The table lists density and mean nearest-neighbour distance for 15 crystals that contain zirconium, calculated at the PET-OMAD-S level with UPET. The mean atomic mass needs no calculation of the crystal and is derived from the formula alone.

| crystal | mean atomic mass (u) | density (g/cm³) | mean nearest-neighbour distance (Å) |
|---|---|---|---|
| Zr3Al (Pm-3n) | 75.16 | 6.1 | 2.8197 |
| CaZrIr4 (Pmma) | 150.03 | 14.7 | 2.7184 |
| ZrZnSb2 (R3m) | 100.03 | 5.4 | 2.6822 |
| Zr2ZnAl2Ni (C2/m) | 60.08 | 6.1 | 2.5554 |
| ZrHfSn2S8 (C2/m) | 63.63 | 4.6 | 2.5436 |
| ZrHfTi2Si4 (Pm) | 59.72 | 6.3 | 2.5228 |
| ZrTiSi4 (P-1) | 41.91 | 4.6 | 2.5053 |
| ZrNbC2 (P4/mmm) | 52.04 | 7.3 | 2.2713 |
| Zr2HfCN2 (C2/c) | 66.83 | 9.3 | 2.2660 |
| Zr5Hf3N8 (P-6m2) | 68.98 | 9.9 | 2.2559 |
| K2ZrO3 (Pnma) | 36.24 | 3.4 | 2.2071 |
| Zr3HfO8 (Immm) | 48.35 | 6.4 | 2.0850 |
| Zr2HfSiC4 (P3m1) | 54.63 | 6.2 | 2.0549 |
| ZrTeO5 (Amm2) | 42.69 | 4.7 | 1.9686 |
| ZrHfSiGeO8 (I-4) | 41.54 | 6.9 | 1.7873 |

Crystals with a higher mean atomic mass mostly have a larger mean nearest-neighbour distance as well, though not without exception. Zr5Hf3N8 and ZrHfTi2Si4 go against this tendency: Zr5Hf3N8 has the higher mean atomic mass (68.98 u against 59.72 u), yet its mean nearest-neighbour distance is smaller (2.2559 Å against 2.5228 Å). The mean atomic mass barely separates ZrTiSi4 (41.91 u) from ZrHfSiGeO8 (41.54 u). The mean nearest-neighbour distance does: 2.5053 Å against 1.7873 Å.